## Crystals that contain hafnium: elastic constant C33 and volume per atom

Below are the elastic constant C33 and volume per atom of 8 crystals that contain hafnium. They were calculated, not measured. The method was vdW-DF-cx, and the program was SIESTA. The column of mean atomic mass was not calculated. It is derived from each formula.

```
crystal	C33 (GPa)	volume per atom (Å³)	mean atomic mass (u)
HfMoN2 (P-6m2)	502.54	10.7	75.6
HfWN2 (P-6m2)	460.17	10.8	97.6
HfO2 (P4_2/nmc)	367.55	11.0	70.2
HfSiC2 (P-4m2)	278.86	13.1	57.6
HfSnC2 (P-4m2)	192.22	16.2	80.3
HfS2 (CdI2 type)	40.96	21.8	80.9
HfSe2 (CdI2 type)	46.07	24.3	112.1
HfTe2 (CdI2 type)	48.72	29.8	144.6
```

In most pairs of crystals, the one with the higher elastic constant C33 has the smaller volume per atom. HfTe2 does not fit this pattern when set beside HfS2. Its elastic constant C33 is higher, 48.72 GPa against 40.96 GPa. Its volume per atom is larger, 29.8 Å³ against 21.8 Å³. Down the group, the elastic constant C33 rises steadily: HfS2 40.96 GPa, HfSe2 46.07 GPa, HfTe2 48.72 GPa.